**The mean nearest-neighbour distance, lattice parameter b and formation energy of crystals of space group Pm that contain silicon**

The table below lists the calculated mean nearest-neighbour distance, lattice parameter b and formation energy of 9 crystals of space group Pm that contain silicon, obtained with r2SCAN+rVV10 in VASP 6.6.1.

| crystal | mean nearest-neighbour distance (Å) | b (Å) | formation energy (eV/atom) |
|---|---|---|---|
| Si3Ge11Sn2 | 2.450 | 4.05 | 0.07 |
| Pt3WSi4 | 2.449 | 3.40 | -0.51 |
| TiPt3Si4 | 2.443 | 3.56 | -0.64 |
| HfPt3Si4 | 2.466 | 3.62 | -0.59 |
| Si5Ge11 | 2.401 | 3.95 | 0.02 |
| ZrSi3GeSnN8 | 1.809 | 3.09 | -0.80 |
| Si4Ge11Sn | 2.415 | 4.00 | 0.05 |
| Si2Ge11Sn3 | 2.467 | 4.10 | 0.07 |
| Si3GeSn2N8 | 1.810 | 3.10 | -0.52 |

- Broadly, crystals with a larger lattice parameter b also tend to have a higher formation energy.
- TiPt3Si4 does not fit this tendency: its lattice parameter b is larger than that of Si3GeSn2N8 (3.56 Å against 3.10 Å), yet its formation energy is lower (-0.64 eV/atom against -0.52 eV/atom).
- The largest lattice parameter b in the table belongs to Si2Ge11Sn3 (4.10 Å), and the smallest to ZrSi3GeSnN8 (3.09 Å).